For 14 crystals of four elements, we calculated density of states at the Fermi level, formation energy and volume per atom with PBEsol, using Quantum ESPRESSO. The results are given in the following table. The mean atomic mass listed in the table is not a calculated result. It follows directly from the chemical formula.

| crystal | structure | mean atomic mass (u) | DOS at the Fermi level (states/eV per atom) | formation energy (eV/atom) | volume per atom (Å³) |
|---|---|---|---|---|---|
| Ba2HfNbO6 | P4/mmm | 64 | 0.237 | -3.19 | 13.961 |
| Sr2TiTaO6 | Fm-3m | 50 | 0.207 | -3.17 | 12.415 |
| Ca2TiTaO6 | Fm-3m | 40 | 0.203 | -3.08 | 12.020 |
| BaSrTa2O6 | P4/mmm | 68 | 0.237 | -2.98 | 13.260 |
| K2HgBiF6 | Fm-3m | 60 | 0.321 | -2.16 | 21.034 |
| TaPb2BiO6 | P4/mmm | 90 | 0.188 | -1.52 | 15.012 |
| Ba2TiNbSe6 | P-3m1 | 89 | 0.139 | -1.44 | 25.042 |
| Hf4Al2CO | P-3m1 | 99 | 0.425 | -1.05 | 15.738 |
| TiNbPb2Se6 | P-3m1 | 103 | 0.213 | -0.61 | 23.896 |
| NiPtSiGe | Pmn2_1 | 89 | 0.284 | -0.54 | 14.088 |
| CoNiRuSi6 | I4mm | 43 | 0.332 | -0.47 | 13.341 |
| TaMnAlNi | F-43m | 80 | 0.788 | -0.32 | 12.951 |
| Al2Mo4CO | P-3m1 | 58 | 0.761 | -0.31 | 12.794 |
| MgCoNi2C | P4/mmm | 43 | 0.674 | -0.14 | 10.575 |

When the crystals are compared pairwise, the one with the higher formation energy mostly has the higher density of states at the Fermi level too. Not every pair follows the rule. For Ba2TiNbSe6 the formation energy is -1.44 eV/atom and for Ba2HfNbO6 it is -3.19 eV/atom, yet the density of states at the Fermi level of Ba2TiNbSe6 (0.139 states/eV per atom) is lower than that of Ba2HfNbO6 (0.237 states/eV per atom). The same kind of deviation is seen between TiNbPb2Se6 and K2HgBiF6. The formation energy of TiNbPb2Se6 is higher than that of K2HgBiF6 (-0.61 eV/atom and -2.16 eV/atom), and yet the density of states at the Fermi level of TiNbPb2Se6 is lower, at 0.213 states/eV per atom against 0.321 states/eV per atom. The density of states at the Fermi level ranges from 0.139 states/eV per atom for Ba2TiNbSe6 to 0.788 states/eV per atom for TaMnAlNi. The mean density of states at the Fermi level is 0.276 states/eV per atom for the crystals outside the group of 3 that contain aluminium, and 0.658 states/eV per atom within that group.